Maximum gap near the Fermi level and defect formation energy of point defects in crystals that contain nitrogen

The table lists 15 point defects in crystals that contain nitrogen together with their maximum gap near the Fermi level and defect formation energy, as calculated with PBE in Quantum ESPRESSO 7.5.

```
crystal     crystal structure                                                                 defect  max. gap near the Fermi level (eV)  defect formation energy (eV)
Al2GaInN4               P-42m                                    Al-on-In antisite, cell of 32 atoms                               1.876                        -3.152
ScAlInN3                 P3m1                                    Al-on-In antisite, cell of 24 atoms                               1.600                        -2.535
GaAlN2                   P3m1                      Al-on-Ga antisite (site 1 of 3), cell of 48 atoms                               2.686                        -1.869
AlGa3In2N6                 Pm                      Al-on-Ga antisite (site 3 of 3), cell of 24 atoms                               0.636                        -1.670
ScInN2                 P4/mmm                    N vacancy (next to 4 In and 2 Sc), cell of 31 atoms                               0.268                         1.548
ScAl2InN4                  Pm                                      Li interstitial, cell of 33 atoms                               1.924                         1.590
AlGaIn2N4                  Pm                                    Ga-on-Al antisite, cell of 32 atoms                               0.503                         1.659
LiH2N                     I-4                              H vacancy (site 1 of 2), cell of 31 atoms                               2.041                         2.371
Ge3N4                    P31c                              N vacancy (site 3 of 4), cell of 27 atoms                               1.372                         2.519
Ga3AlN4                  P3m1                              N vacancy (site 4 of 4), cell of 31 atoms                               1.694                         3.619
ScGaN2                   R-3m                                    Ga-on-Sc antisite, cell of 28 atoms                               1.795                         3.791
YSc2InN4                 C2/m                                           In vacancy, cell of 31 atoms                               1.163                         4.145
ScAlN2                   C2/m  Al vacancy, +1% biaxial strain in the (11-20) plane, cell of 35 atoms                               1.162                         7.575
AlN                  wurtzite                                     Al-on-N antisite, cell of 36 atoms                               1.698                         8.568
Al2GaN3                  P3m1                             Al vacancy (site 2 of 4), cell of 47 atoms                               1.492                         8.718
```

Of the crystals in the table, the Al vacancy in Al2GaN3 has the highest defect formation energy, at 8.718 eV, and the Al-on-In antisite in Al2GaInN4 the lowest, at -3.152 eV. Knowing the defect formation energy of a crystal in this table tells us little about its maximum gap near the Fermi level. If we take only the 7 crystals that contain indium, their mean defect formation energy is 0.226 eV, while the rest of the table averages 4.412 eV. For these defects, which are neutral, the energies assume atoms are exchanged with the pure elements.